Calculated minimum direct gaps for crystals of three elements

Below you'll find minimum direct gaps for 7 crystals of three elements. These are calculated values. I used CP2K with PBE+D3(BJ). The structures were relaxed first, with PBEsol. These calculations used them as they were. The mean atomic mass follows from the formula alone. The calculations don't give it.

```
crystal   structure  mean atomic mass (u)  minimum direct gap (eV)
K2Si2O5      I4_1/a                  23.8                     4.54
In2Si2O7       C2/m                  36.2                     2.89
AlInO3         C2/m                  38.0                     2.62
AlGa2P3       I-4m2                  43.2                     1.79
CsGaTe2        C2/c                 114.5                     1.44
Ga2InN3        P3m1                  49.4                     0.54
LiAg7O4        C2/m                  68.8                     0.47
```

LiAg7O4 has the smallest minimum direct gap here, 0.47 eV. At the other end is K2Si2O5, with 4.54 eV. Crystals with a higher mean atomic mass mostly have a smaller minimum direct gap. It's a tendency, not a rule.

It doesn't hold for every pair. CsGaTe2 has a mean atomic mass of 114.5 u and Ga2InN3 one of 49.4 u. Still, the minimum direct gap of CsGaTe2 (1.44 eV) is larger than that of Ga2InN3 (0.54 eV). The 4 crystals that contain oxygen have a mean minimum direct gap of 2.63 eV. The others average 1.26 eV.